This entry collects the elastic constant C12 and mean nearest-neighbour distance of 17 crystals of two elements. The values are results of PBEsol calculations performed with the unnamed code.

| crystal | C12 (GPa) | mean nearest-neighbour distance (Å) |
|---|---|---|
| Si3Sb4 (P6_3/m) | 24 | 2.618 |
| Ti6Ta (I4/mmm) | 112 | 2.787 |
| TiH2 (I4/mmm) | 112 | 1.895 |
| RhRu2 (CdI2 type) | 194 | 2.628 |
| ThS (rock salt) | 32 | 2.828 |
| RhW (WC type) | 284 | 2.719 |
| WMo3 (P4/mmm) | 228 | 2.716 |
| Ge3Sb4 (P6_3/m) | 19 | 2.705 |
| Al2O3 (R-3) | 127 | 1.853 |
| ThGa12 (Fm-3m) | 58 | 2.451 |
| Al3Sb (I4/mmm) | 73 | 2.927 |
| LiAu2 (CdI2 type) | 129 | 2.685 |
| Ta8Pt (I4/mmm) | 174 | 2.814 |
| NiSe (P4_2/mmc) | 28 | 2.295 |
| CrPt4 (I4/m) | 177 | 2.697 |
| HfAl2 (P6/mmm) | 84 | 2.691 |
| TaGa3 (I4/mmm) | 114 | 2.670 |

The values of the elastic constant C12 and those of the mean nearest-neighbour distance vary independently of one another, as far as this table shows. At the upper end of the range in elastic constant C12 stands RhW, with 284 GPa. At the lower end stands Ge3Sb4, with 19 GPa. Taking separately the 3 crystals that contain antimony, one obtains a mean elastic constant C12 of 39 GPa. The remaining crystals give 132 GPa.